We ran PBEsol calculations in VASP for 9 crystals of space group P6_422. The table shows the resulting maximum zone-centre phonon frequency without LO shift and lattice parameter a.

```
crystal  max. phonon at Γ, no LO shift (cm⁻¹)  a (Å)
CrC2                                      734  3.791
ZnTe                                      203  4.266
CrSi2                                     483  4.367
MgTe                                      295  4.413
CdTe                                      170  4.522
HgTe                                      150  4.572
TaRu2                                     222  4.792
CrPb2                                     107  5.542
TiO2                                      975  5.713
```

Knowing the lattice parameter a tells little about the maximum zone-centre phonon frequency without LO shift here.